# On the volume per atom, density, formation energy and band gap of crystals of space group R3m that contain sulfur

Below are the volume per atom, density, formation energy and band gap of 7 crystals of space group R3m that contain sulfur. All values were calculated with optB88-vdW in SIESTA 5.4.2.

```json
[
  {"crystal": "Mg4CdSe2S3", "volume per atom (Å³)": 25.24, "density (g/cm³)": 3.052, "formation energy (eV/atom)": -1.427, "band gap (eV)": 2.18},
  {"crystal": "TaMoS4", "volume per atom (Å³)": 18.79, "density (g/cm³)": 5.966, "formation energy (eV/atom)": -1.299, "band gap (eV)": 0.00},
  {"crystal": "Al2SeS", "volume per atom (Å³)": 24.08, "density (g/cm³)": 2.845, "formation energy (eV/atom)": -1.037, "band gap (eV)": 1.34},
  {"crystal": "Zn4Se3S", "volume per atom (Å³)": 22.38, "density (g/cm³)": 4.921, "formation energy (eV/atom)": -0.795, "band gap (eV)": 1.31},
  {"crystal": "Cd7Se3S4", "volume per atom (Å³)": 27.56, "density (g/cm³)": 4.958, "formation energy (eV/atom)": -0.711, "band gap (eV)": 0.62},
  {"crystal": "CdHgSeS", "volume per atom (Å³)": 28.29, "density (g/cm³)": 6.221, "formation energy (eV/atom)": -0.516, "band gap (eV)": 0.00},
  {"crystal": "GeSb2S4", "volume per atom (Å³)": 24.26, "density (g/cm³)": 4.345, "formation energy (eV/atom)": -0.416, "band gap (eV)": 0.25}
]
```

Of all entries, the density was highest for CdHgSeS (6.221 g/cm³) and lowest for Al2SeS (2.845 g/cm³). Where the density was higher, the band gap was usually smaller. One exception was Mg4CdSe2S3: its density was higher than that of Al2SeS (3.052 g/cm³ against 2.845 g/cm³), yet its band gap was larger (2.18 eV against 1.34 eV).